Crystals of space group Pc that contain oxygen: calculated mean nearest-neighbour distance and lattice parameter b

For 6 crystals of space group Pc that contain oxygen, the table lists the mean nearest-neighbour distance and lattice parameter b as computed with PET-OMAD-S. I ran all calculations in UPET.

\begin{tabular}{lrr}
\hline
crystal & mean nearest-neighbour distance (Å) & b (Å) \\
\hline
SrCaZnWO6 & 2.03 & 5.61 \\
SnSiO4 & 1.68 & 5.30 \\
HfWO4 & 2.04 & 5.05 \\
ZrTiO4 & 1.91 & 4.95 \\
HfTiO4 & 1.91 & 4.94 \\
WMoO4 & 1.97 & 4.87 \\
\hline
\end{tabular}

In terms of mean nearest-neighbour distance, HfWO4 (2.04 Å) and SnSiO4 (1.68 Å) mark the two ends of the set. Within this table, the lattice parameter b and the mean nearest-neighbour distance appear to be unrelated.